The minimum direct gap, ionisation energy and electron affinity tabulated here were calculated for 18 films with (110) faces. The calculations used LDA and were run in CP2K. The crystal structures were relaxed beforehand with PBEsol, a different method from the one used for the values here.

```
crystal	crystal structure	film	minimum direct gap (eV)	ionisation energy (eV)	electron affinity (eV)
YN(110)	rock salt	3.4 Å	0.9	3.02	2.2
YScN2(110)	P4/mmm	4.7 Å	0.2	3.17	2.9
Si2N2O(110)	Cmc2_1	9.4 Å	4.0	7.17	3.3
CsBrF(110)	I4/mmm	12.1 Å	2.5	5.83	3.4
ScN(110)	rock salt	9.5 Å	0.7	3.69	3.4
Sc3AlInN5(110)	I4mm	4.4 Å	0.7	4.13	3.4
Pb3SeS2(110)	I4/mmm	11.9 Å	1.0	4.66	3.7
Sc3In2N5(110)	I4/mmm	4.5 Å	0.6	4.43	3.9
Si4PN3O2(110)	–	9 Å, P at the surface	1.9	5.90	4.1
Pb2TeSe(110)	Pmc2_1	12.9 Å	0.6	4.82	4.2
Si4SbN3O2(110)	–	9 Å, Sb at the surface	1.7	5.06	4.4
ZrGeTe4(110)	Cmc2_1	7.7 Å	0.5	4.98	4.4
AlAs(110)	–	14 Å, As at the surface	1.4	5.40	4.6
GaN(110)	zinc blende	7.9 Å	1.6	6.07	4.6
GaP(110)	zinc blende	9.6 Å	1.6	5.44	4.6
InAlN2(110)	I-42d	5.0 Å	0.7	5.33	4.7
GaB3P4C8(110)	–	11 Å, Ga at the surface	0.9	5.04	4.8
CdF2(110)	fluorite	15.2 Å	2.8	7.77	5.2
```

Crystals with a larger minimum direct gap tend, on the whole, to have a higher ionisation energy as well. YN(110) and ZrGeTe4(110) illustrate an exception: the minimum direct gap of YN(110) (0.9 eV) is larger than that of ZrGeTe4(110) (0.5 eV), but the ionisation energy of YN(110) (3.02 eV) is lower than that of ZrGeTe4(110) (4.98 eV). The comparison of Pb3SeS2(110) with InAlN2(110) gives a further counter-example. The minimum direct gap of Pb3SeS2(110) is larger (1.0 eV versus 0.7 eV), yet its ionisation energy is lower, at 4.66 eV as opposed to 5.33 eV.